Computed mean nearest-neighbour distance and formation energy for a set of crystals that contain titanium

The following table collects mean nearest-neighbour distance and formation energy for 14 crystals that contain titanium. These are calculated values, obtained with r2SCAN using GPAW.

```
crystal    structure  mean nearest-neighbour distance (Å)  formation energy (eV/atom)
TiTaCo6        P-6m2                               2.4523                     -0.0612
TiFe       CsCl type                               2.5491                     -0.2307
Ti3Au          Pm-3n                               2.6202                     -0.3886
TiSb       rock salt                               2.7906                     -0.3903
HfTi3Ge4        Pmmm                               2.6299                     -0.4814
TiTaWC3         I4mm                               2.1324                     -0.5941
HfTiSiGe          Pm                               2.5727                     -0.7419
Ti3Si2        P4/mbm                               2.5028                     -0.8033
Hf4Ti2CN5      P-3m1                               2.2146                     -1.6338
K2TiCl6        Fm-3m                               2.5936                     -2.0842
TiVW2O8         Cmm2                               1.9214                     -2.4836
Ca2TiSnO6     P4/mmm                               2.1000                     -2.8425
TiSiO4           I-4                               1.6557                     -3.0310
Hf2TiGeO8         P2                               1.9303                     -3.0972
```

Among the crystals in the table, TiTaCo6 has the highest formation energy (-0.0612 eV/atom), and Hf2TiGeO8 has the lowest formation energy (-3.0972 eV/atom). There is a tendency in the table for the mean nearest-neighbour distance to be larger where the formation energy is higher. The tendency is not without exceptions. Compare TiTaCo6 with HfTi3Ge4: the formation energy of TiTaCo6, -0.0612 eV/atom, is higher than the -0.4814 eV/atom of HfTi3Ge4, and yet the mean nearest-neighbour distance of TiTaCo6, 2.4523 Å, is smaller than that of HfTi3Ge4, 2.6299 Å. The same kind of exception appears for TiTaWC3 and K2TiCl6. Although the formation energy of TiTaWC3 (-0.5941 eV/atom) is higher than that of K2TiCl6 (-2.0842 eV/atom), the mean nearest-neighbour distance of TiTaWC3 (2.1324 Å) is smaller than that of K2TiCl6 (2.5936 Å).